The table gives change in volume per atom, substitution energy and distance to the site's neighbours for 18 manganese-doped crystals, calculated with PBE in Quantum ESPRESSO.

| crystal | crystal structure | defect | change in volume (%) | substitution energy (eV) | mean distance to neighbours (Å) |
|---|---|---|---|---|---|
| Na2LiF3 | P-3m1 | Mn-doped, cell of 24 atoms | 5.67 | 4.7 | 2.2657 |
| CuInS2 | I-42d | Mn-doped, cell of 32 atoms | 1.72 | 0.3 | 2.3931 |
| GaAgSe2 | I-42d | Mn-doped, cell of 32 atoms | 0.36 | 0.5 | 2.5640 |
| AlRh | CsCl type | Mn-doped, cell of 32 atoms | 0.30 | 1.3 | 2.6336 |
| Ga2InN3 | P6_3mc | Mn-doped, cell of 36 atoms | 0.24 | 1.3 | 2.0037 |
| NiCu | P4/mmm | Mn-doped, cell of 32 atoms | 0.15 | -0.5 | 2.5208 |
| HfFe2 | cubic Laves | Mn-doped, cell of 24 atoms | 0.02 | 0.2 | 2.4804 |
| CuAgBr2 | R3m | Mn-doped, cell of 28 atoms | -0.02 | 0.7 | 2.5398 |
| ZrTi2VC4 | Pmmm | Mn-doped, cell of 32 atoms | -0.08 | 1.7 | 2.1416 |
| VB2 | P6/mmm | Mn-doped, cell of 24 atoms | -0.15 | 1.7 | 2.2928 |
| Nb4VC2N3 | P-6m2 | Mn-doped, cell of 40 atoms | -0.62 | 0.5 | 2.1229 |
| Al2Ru | I4/mmm | Mn-doped, cell of 27 atoms | -0.65 | 1.3 | 2.7704 |
| Ru4Si3Ge | R3 | Mn-doped, cell of 32 atoms | -0.69 | 0.5 | 2.6964 |
| V | bcc | Mn-doped, cell of 32 atoms | -0.81 | -0.6 | 2.5339 |
| WSiGe | I4mm | Mn-doped, cell of 27 atoms | -0.90 | 0.4 | 2.6481 |
| NiSi2 | fluorite | Mn-doped, cell of 24 atoms | -1.00 | -0.3 | 2.3067 |
| Hf2TiC3 | P-3m1 | Mn-doped, cell of 24 atoms | -1.03 | 2.7 | 2.1992 |
| NiRuSi4 | P4/mmm | Mn-doped, cell of 24 atoms | -1.25 | 0.6 | 2.3805 |

The smallest change in volume per atom is that of Mn-doped NiRuSi4, -1.25 %. The largest is that of Mn-doped Na2LiF3, 5.67 %. The change in volume per atom and the substitution energy appear unrelated across this table.

Each defect is neutral, and its energy assumes that atoms come from or go to the pure elements.